## Elastic constant C11, shear modulus and density of crystals that contain selenium: Calculated Values

The elastic constant C11, shear modulus and density of 9 crystals that contain selenium were computed in SevenNet at the SevenNet-l3i5 level and are listed here.

| crystal | structure | C11 (GPa) | shear modulus (GPa) | density (g/cm³) |
|---|---|---|---|---|
| Gd8Se3SO8 | P-3m1 | 164 | 50 | 7.6 |
| Zn6Se5S | R3 | 91 | 23 | 4.9 |
| Mg2Zn2SeS3 | P3m1 | 86 | 20 | 3.3 |
| LaFeSe3 | cubic perovskite | 120 | 20 | 6.5 |
| MgZnSe2 | R3m | 74 | 17 | 4.1 |
| BeHg2Te2Se | I-4m2 | 68 | 15 | 7.0 |
| Hg7SeS6 | R3m | 69 | 13 | 7.2 |
| Na3CaYSe4 | P-43m | 46 | 11 | 3.0 |
| In2BiSe4 | P4/nnc | 29 | 10 | 5.5 |

Of all entries, Gd8Se3SO8 reaches the highest shear modulus (50 GPa) and In2BiSe4 the lowest (10 GPa). Where the elastic constant C11 is higher, the shear modulus is usually higher too. The tendency fails for LaFeSe3 and Zn6Se5S. Although LaFeSe3 has the higher elastic constant C11, 120 GPa against 91 GPa, its shear modulus of 20 GPa is lower than the 23 GPa of Zn6Se5S. Of the crystals listed, 4 contain sulfur. Their mean shear modulus is 26 GPa, while that of the others is 15 GPa.